A comparison of density and mean nearest-neighbour distance across crystals of three elements

The following table lists 13 crystals of three elements together with their density and mean nearest-neighbour distance, values that were obtained from LDA calculations carried out in GPAW.

```
crystal    structure  density (g/cm³)  mean nearest-neighbour distance (Å)
Zn2PBr         P-6m2             4.84                                2.449
TaGe2B          P3m1             8.61                                2.274
HfSnO4         P-4m2             9.21                                2.022
Mo6SiGe       F4_132             9.86                                2.496
Hg3Te2Se        P3m1             8.23                                2.706
MgIBr           P3m1             4.49                                2.737
Co3Au3Sn2        R3m            12.81                                2.553
ZnIn2S4       P6_3mc             4.64                                2.409
ZnCdO2           R3m             6.61                                1.980
ScGaAg2      Heusler             8.31                                2.778
MgCdSe2        P-6m2             4.93                                2.593
ZrNbC           P2/m             7.32                                2.171
KSnBi         P6_3mc             5.69                                3.132
```

No clear relation between the mean nearest-neighbour distance and the density emerges from these results. Of all the crystals listed, Co3Au3Sn2 shows the highest density (12.81 g/cm³), while the lowest density belongs to MgIBr (4.49 g/cm³). Averaging the density separately gives 5.36 g/cm³ for the 3 crystals that contain zinc and 7.95 g/cm³ for the rest of the table. Co3Au3Sn2 and MgCdSe2 have nearly the same mean nearest-neighbour distance, 2.553 Å and 2.593 Å, yet their values of density differ clearly, at 12.81 g/cm³ and 4.93 g/cm³.